Films with (100) faces: minimum direct gap and surface energy

VASP calculations with PBEsol gave the minimum direct gap and surface energy of the 13 films with (100) faces tabulated below.

```
crystal           crystal structure    film  minimum direct gap (eV)  surface energy (J/m²)
AlIn2As3(100)                  Imm2   6.3 Å                    0.844                    0.7
Ba5P4(100)                     Pnma   8.3 Å                    0.610                    0.5
Ga3Sb2P(100)                   Imm2   4.2 Å                    1.400                    0.5
Ga5SbAs4(100)                  Imm2   8.1 Å                    0.865                    0.6
K2MgCl4(100)                 I4/mmm   4.9 Å                    5.067                    0.2
GeSnO4(100)                    Cmmm   6.5 Å                    1.164                    1.0
MgZn2Hg2Te5(100)              I-4m2   8.9 Å                    1.022                    0.3
CsRbO2(100)                    Imm2   6.3 Å                    0.713                    0.4
Ga3In2As5(100)                   C2   9.2 Å                    0.809                    0.8
In2PN(100)                   Pmn2_1   5.7 Å                    0.929                    0.9
Al4GaAs5(100)                   I-4  13.5 Å                    0.603                    1.3
InHO2(100)                   Pmn2_1   9.9 Å                    1.704                    1.2
Al5As4P(100)                  I-4m2   4.0 Å                    2.009                    0.7
```

The highest surface energy belongs to Al4GaAs5(100) (1.3 J/m²), the lowest surface energy to K2MgCl4(100) (0.2 J/m²). The minimum direct gap and the surface energy show no clear relation in this table. With almost equal minimum direct gap, 0.610 eV for Ba5P4(100) and 0.603 eV for Al4GaAs5(100), the two differ clearly in surface energy: 0.5 J/m² against 1.3 J/m².